**Estimated Vickers hardness, Poisson's ratio and transverse speed of sound of crystals of space group P3m1**

16 crystals of space group P3m1, estimated Vickers hardness, Poisson's ratio and transverse speed of sound. All values calculated with MACE-MPA-0 in MACE 0.3.16.

```
crystal,estimated Vickers hardness (GPa),Poisson's ratio,transverse speed of sound (km/s)
GeSiC2,18.8,0.209,5.3
Ga3As2P,5.8,0.273,2.8
AlGa5Sb3As3,4.2,0.283,2.3
Al2Ga3InP6,6.0,0.289,3.3
AlGa2P2N,7.3,0.291,3.5
Ge5Sn2C,4.7,0.291,2.4
AlB3P2N2,12.7,0.293,5.2
Si4GeSn,5.3,0.298,3.1
AlInP2,5.3,0.304,3.1
Ga2InBSb4,3.4,0.308,2.0
Al3SbAs2,4.4,0.310,2.8
AlIn2SbAs2,3.2,0.312,2.1
GaIn2As3,3.3,0.315,2.1
AlIn2As2P,3.9,0.318,2.4
AlIn2As3,3.5,0.320,2.2
In6As5N,2.9,0.352,1.9
```

Crystals with a higher estimated Vickers hardness mostly have a higher transverse speed of sound as well. One exception: Ga3As2P, with estimated Vickers hardness 5.8 GPa, has a transverse speed of sound of 2.8 km/s, while Si4GeSn, with estimated Vickers hardness 5.3 GPa, has 3.1 km/s. So Ga3As2P has the higher estimated Vickers hardness but its transverse speed of sound is lower. The 8 crystals that contain arsenic have a mean transverse speed of sound of 2.3 km/s, the others one of 3.5 km/s. GeSiC2 has the highest transverse speed of sound in the table (5.3 km/s), In6As5N the lowest (1.9 km/s).